## Ionisation energy and electron affinity for a set of films with (11-20) faces

The ionisation energy and electron affinity of 13 films with (11-20) faces were calculated with LDA in SIESTA, and the results are collected in the following table. The calculations were performed on structures relaxed beforehand with PBE.

| crystal | crystal structure | film | ionisation energy (eV) | electron affinity (eV) |
|---|---|---|---|---|
| BePdF6(11-20) | R-3 | 9.6 Å | 9.50 | 9.375 |
| ScInO3(11-20) | R3c | 5.5 Å | 6.74 | 4.887 |
| ZnGeN2(11-20) | R3m | 6.4 Å | 5.90 | 5.168 |
| AlBN2(11-20) | R3m | 8.6 Å | 5.31 | 2.990 |
| GaIn2SbAs2(11-20) | P3m1 | 6.6 Å | 5.04 | 4.558 |
| Al3GaSb4(11-20) | R3m | 6.6 Å | 4.91 | 4.822 |
| Ga2SbAs(11-20) | R3m | 8.5 Å | 4.86 | 4.090 |
| Ga3InSb4(11-20) | R3m | 11.2 Å | 4.63 | 4.186 |
| SiGeSn2(11-20) | P3m1 | 8.6 Å, H-capped | 4.63 | 3.740 |
| ScGaN2(11-20) | P3m1 | 5.1 Å | 4.39 | 2.968 |
| CaGaGeH(11-20) | P3m1 | 6.2 Å | 4.17 | 3.789 |
| Sc3AlN4(11-20) | R-3m | 4.7 Å | 3.43 | 3.406 |
| K4BeAsP(11-20) | R3m | 11.3 Å | 2.41 | 1.862 |

A larger electron affinity is, for most entries, accompanied by a higher ionisation energy. Ga3InSb4(11-20) and AlBN2(11-20) run counter to this tendency. With 4.186 eV, Ga3InSb4(11-20) has a larger electron affinity than AlBN2(11-20) with 2.990 eV, but a lower ionisation energy: 4.63 eV compared with 5.31 eV.